Exercise: band gap, volume per atom and maximum zone-centre phonon frequency without LO shift for a set of crystals that contain thallium

Here 15 crystals that contain thallium are set out with their band gap, volume per atom and maximum zone-centre phonon frequency without LO shift. None of these figures is measured: each was computed with PBE in the unnamed code.

| crystal | structure | band gap (eV) | volume per atom (Å³) | max. phonon at Γ, no LO shift (cm⁻¹) |
|---|---|---|---|---|
| CaTl | CsCl type | 0.000 | 29.7 | 123.82 |
| MgTl2As2 | R-3m | 0.000 | 27.8 | 178.80 |
| Cr2Tl | I4/mmm | 0.000 | 15.3 | 322.12 |
| Ca2TaTlO6 | P4/mmm | 0.000 | 14.5 | 787.32 |
| Tl2Te5 | I4/m | 0.227 | 37.7 | 143.19 |
| Tl2SnPbI6 | P4/mmm | 0.776 | 49.9 | 113.38 |
| Tl3AsSe2S | Cm | 0.922 | 31.1 | 325.96 |
| In2Tl2IBr2Cl | P4mm | 1.553 | 35.3 | 107.12 |
| InTlBrCl | P4mm | 1.728 | 31.6 | 125.95 |
| CsTlIF2 | Imm2 | 1.950 | 33.5 | 323.60 |
| TlI | rock salt | 2.214 | 45.2 | 41.50 |
| CsTlBrF2 | Imm2 | 2.342 | 29.4 | 334.50 |
| Tl2SnCl6 | Fm-3m | 2.449 | 30.1 | 289.23 |
| GaTlF4 | I-4m2 | 4.295 | 19.2 | 577.10 |
| RbTlSnF6 | P3m1 | 4.861 | 18.4 | 520.06 |

As a general tendency, where the maximum zone-centre phonon frequency without LO shift is higher, the volume per atom is smaller. This does not hold for every pair. Although the maximum zone-centre phonon frequency without LO shift of Tl3AsSe2S (325.96 cm⁻¹) is higher than that of MgTl2As2 (178.80 cm⁻¹), the volume per atom of Tl3AsSe2S is larger: 31.1 Å³ against 27.8 Å³. No crystal in the table exceeds the maximum zone-centre phonon frequency without LO shift of Ca2TaTlO6, which is 787.32 cm⁻¹, and none falls below that of TlI, which is 41.50 cm⁻¹.

One should expect band gaps from PBE to be somewhat smaller than those found by measurement.